With MACE-MPA-0 in MACE, the volume per atom, maximum zone-centre phonon frequency without LO shift and formation energy were calculated for 10 crystals that contain chlorine, and the table collects the results. The mean atomic mass comes from the formula, not from the calculations.

| crystal | volume per atom (Å³) | max. phonon at Γ, no LO shift (cm⁻¹) | mean atomic mass (u) | formation energy (eV/atom) |
|---|---|---|---|---|
| Mn2AsCl (P-6m2) | 19.252 | 223 | 55 | −0.278 |
| Li6BrClO2 (P4/mmm) | 12.412 | 533 | 19 | −1.840 |
| Hg2AsCl (R3m) | 31.629 | 186 | 128 | −0.201 |
| Mg2CuCl2O2 (I4/mmm) | 15.451 | 760 | 31 | −1.544 |
| LiAgBrCl (P4/mmm) | 22.204 | 142 | 58 | −1.105 |
| Mn2AsCl (P3m1) | 24.605 | 241 | 55 | −0.152 |
| K2RuBr3Cl3 (R3m) | 30.462 | 281 | 58 | −1.222 |
| CsPbCl3 (cubic perovskite) | 38.057 | 105 | 89 | −1.644 |
| In4P3Cl3 (Cm) | 26.447 | 445 | 66 | −0.511 |
| LiGaAsCl (I2_12_12_1) | 23.268 | 343 | 47 | −0.805 |

- Where the mean atomic mass is higher, the volume per atom is mostly larger too.
- The tendency does not hold for LiAgBrCl and Mn2AsCl (P3m1): the mean atomic mass of LiAgBrCl is higher (58 u against 55 u), but its volume per atom, 22.204 Å³, is smaller than that of Mn2AsCl (P3m1), 24.605 Å³.
- Averaged over the 3 crystals that contain lithium, the volume per atom is 19.295 Å³, against 26.558 Å³ for the rest.